# Calculated band gap, electronic permittivity and formation energy for crystals that contain calcium

I calculated the band gap, electronic permittivity and formation energy of 6 crystals that contain calcium with PBE, using the unnamed code, and the values are collected in the table below.

```
crystal     structure  band gap (eV)  electronic relative permittivity  formation energy (eV/atom)
BaCaNCl           R3m           1.79                               5.1                     −1.4234
CaSb2O6         P-31m           2.72                               3.7                     −1.8463
CaS         rock salt           2.38                               5.0                     −2.1739
KCaCO3F         P-6m2           4.36                               2.4                     −2.4566
BaCa3Cl4F4       I4mm           5.57                               3.0                     −3.1723
BaCaCl2F2        Imma           5.55                               2.9                     −3.2065
```

- I see a general trend: a larger band gap usually comes with a lower formation energy.
- Compare CaSb2O6 with CaS. The band gap of CaSb2O6 is 2.72 eV, that of CaS 2.38 eV, but the formation energy of CaSb2O6, −1.8463 eV/atom, is higher than that of CaS, −2.1739 eV/atom.
- Split by whether they contain fluorine, the crystals give mean formation energies of −2.9451 eV/atom (those 3) and −1.8145 eV/atom (the rest).
- The formation energy ranges from −3.2065 eV/atom for BaCaCl2F2 up to −1.4234 eV/atom for BaCaNCl.

Band gaps calculated with PBE are usually smaller than measured ones.